Band gap, electron affinity and ionisation energy across films with (001) faces, calculated values

For 11 films with (001) faces I calculated the band gap, electron affinity and ionisation energy with RPBE in SIESTA. The results are in the table that follows. The geometries come from an earlier relaxation with PBEsol.

| crystal | crystal structure | film | band gap (eV) | electron affinity (eV) | ionisation energy (eV) |
|---|---|---|---|---|---|
| LiAlO2(001) | P4_12_12 | 11.0 Å | 4.0 | 2.2 | 6.21 |
| Mg4ZnO5(001) | Immm | 7.5 Å | 1.7 | 2.4 | 4.05 |
| KBrO4(001) | I4_1/a | 13.0 Å | 3.2 | 4.0 | 7.18 |
| ZrO2(001) | P2_1/c | 10.4 Å | 3.6 | 3.0 | 6.61 |
| ZrHfO4(001) | P2/c | 5.3 Å | 3.8 | 1.6 | 5.40 |
| HfO2(001) | rutile | 6.4 Å | 4.4 | 1.7 | 6.07 |
| YNbO4(001) | P2/c | 10.5 Å | 3.5 | 3.3 | 6.80 |
| Si3Ge2(001) | C2/m | 10.6 Å, H-capped | 1.3 | 3.4 | 4.77 |
| Ta3N5(001) | Cmcm | 15.4 Å | 1.2 | 3.1 | 4.30 |
| GeSnO4(001) | P2_1/c | 7.4 Å | 0.9 | 6.1 | 7.08 |
| Al4SiO8(001) | C2/m | 14.8 Å | 2.7 | 3.7 | 6.43 |

Band gap and electron affinity broadly move in opposite directions. Most crystals with a larger band gap have a smaller electron affinity. I find that KBrO4(001) and Ta3N5(001) break the tendency. KBrO4(001) has the larger band gap (3.2 eV to 1.2 eV), while its electron affinity, 4.0 eV, is larger than that of Ta3N5(001), 3.1 eV. No crystal in the table exceeds HfO2(001) in band gap (4.4 eV), and none falls below GeSnO4(001) (0.9 eV).